**Calculated maximum atomic spin moment, density of states near the Fermi level and degree of spin polarisation near the Fermi level of crystals of space group P2/m**

For 8 crystals of space group P2/m, the maximum atomic spin moment, density of states near the Fermi level and degree of spin polarisation near the Fermi level were calculated with PBE using FLEUR MaX-R8.1, and the results are given in the following table. The crystal structures had been relaxed with PBEsol before these calculations were made.

```json
[
  {"crystal": "CoAg", "max. spin moment of an atom (μB)": 1.78, "DOS within 0.2 eV of the Fermi level (states/eV per atom)": 1.0, "degree of spin polarisation (%)": 71.05},
  {"crystal": "Co2CuAg3", "max. spin moment of an atom (μB)": 1.75, "DOS within 0.2 eV of the Fermi level (states/eV per atom)": 0.9, "degree of spin polarisation (%)": 66.03},
  {"crystal": "AlCo2Ag3", "max. spin moment of an atom (μB)": 1.09, "DOS within 0.2 eV of the Fermi level (states/eV per atom)": 1.0, "degree of spin polarisation (%)": 61.37},
  {"crystal": "Fe2NiPt", "max. spin moment of an atom (μB)": 2.79, "DOS within 0.2 eV of the Fermi level (states/eV per atom)": 0.8, "degree of spin polarisation (%)": 48.14},
  {"crystal": "Fe4Ni5Pt", "max. spin moment of an atom (μB)": 2.72, "DOS within 0.2 eV of the Fermi level (states/eV per atom)": 0.7, "degree of spin polarisation (%)": 46.15},
  {"crystal": "Fe5Co2Ni3", "max. spin moment of an atom (μB)": 2.55, "DOS within 0.2 eV of the Fermi level (states/eV per atom)": 0.9, "degree of spin polarisation (%)": 39.90},
  {"crystal": "Fe5Ni3Pt2", "max. spin moment of an atom (μB)": 2.71, "DOS within 0.2 eV of the Fermi level (states/eV per atom)": 0.6, "degree of spin polarisation (%)": 37.54},
  {"crystal": "MnFe4Ni5", "max. spin moment of an atom (μB)": 2.55, "DOS within 0.2 eV of the Fermi level (states/eV per atom)": 0.8, "degree of spin polarisation (%)": 10.06}
]
```

The maximum atomic spin moment and the density of states near the Fermi level generally moved in opposite directions: a larger maximum atomic spin moment mostly went with a lower density of states near the Fermi level. Compared with Fe5Ni3Pt2, Fe2NiPt had a larger maximum atomic spin moment, 2.79 μB against 2.71 μB, and yet a higher density of states near the Fermi level, 0.8 states/eV per atom against 0.6 states/eV per atom, contrary to the tendency.